For this exercise we take 6 sheets that contain sulfur and tabulate their effective hole mass, effective electron mass and band gap, values that were calculated with rVV10 using VASP 6.6.1.

```
crystal          form  hole mass (mₑ)  electron mass (mₑ)  band gap (eV)
Sn4SeS7  single layer           0.519                0.39           1.22
HfS2         2 layers           0.269                0.46           1.28
Th2SeS5      2 layers           0.838                0.35           1.40
SnS2     single layer           0.487                0.39           1.43
MoTeS        3 layers           2.070                0.74           0.45
InS          3 layers           2.574                0.19           0.80
```

- Of all the crystals in the table, SnS2 has the largest band gap, 1.43 eV, and MoTeS the smallest, 0.45 eV.
- There is a general tendency for the band gap to be smaller in crystals whose effective hole mass is larger, even if not every pair follows it.
- A case that runs against it is Th2SeS5, whose effective hole mass of 0.838 mₑ exceeds the 0.519 mₑ of Sn4SeS7, while its band gap of 1.40 eV is larger than the value for Sn4SeS7, 1.22 eV.